### Calculated minimum direct gaps for crystals of three elements

The values below were calculated, not measured. They cover minimum direct gaps for 11 crystals of three elements and were obtained with B3LYP in VASP 6.6.1. These calculations used structures relaxed previously with PBEsol. Unlike the other columns, the mean atomic mass followed directly from the formula.

| crystal | minimum direct gap (eV) | mean atomic mass (u) |
|---|---|---|
| ZnSnO3 (Pnma) | 3.4 | 46.42 |
| Y3GaN4 (P-4m2) | 3.3 | 49.06 |
| LiCdN (half-Heusler) | 0.6 | 44.45 |
| VInO4 (I4_1/a) | 3.5 | 38.29 |
| Mg2ZnO3 (P-3m1) | 5.5 | 27.00 |
| BeSO4 (I-4) | 9.4 | 17.51 |
| Ca3BiN (Pm-3m) | 1.6 | 68.64 |
| YH3O3 (P6_3) | 6.3 | 19.99 |
| Mg2TiO4 (Imma) | 4.6 | 22.92 |
| LuH3O3 (P6_3) | 6.1 | 32.28 |
| LiAgS2 (Pnnm) | 2.0 | 44.73 |

In minimum direct gap, the table spanned 0.6 eV (LiCdN) to 9.4 eV (BeSO4). In most pairs of crystals, the one with the larger minimum direct gap had the lower mean atomic mass. The comparison of Y3GaN4 with LiCdN ran the other way. With 3.3 eV against 0.6 eV, Y3GaN4 had the larger minimum direct gap, yet its mean atomic mass of 49.06 u was higher than the 44.45 u of LiCdN. Averaged over the 7 crystals that contain oxygen, the minimum direct gap was 5.5 eV. For the rest it was 1.9 eV.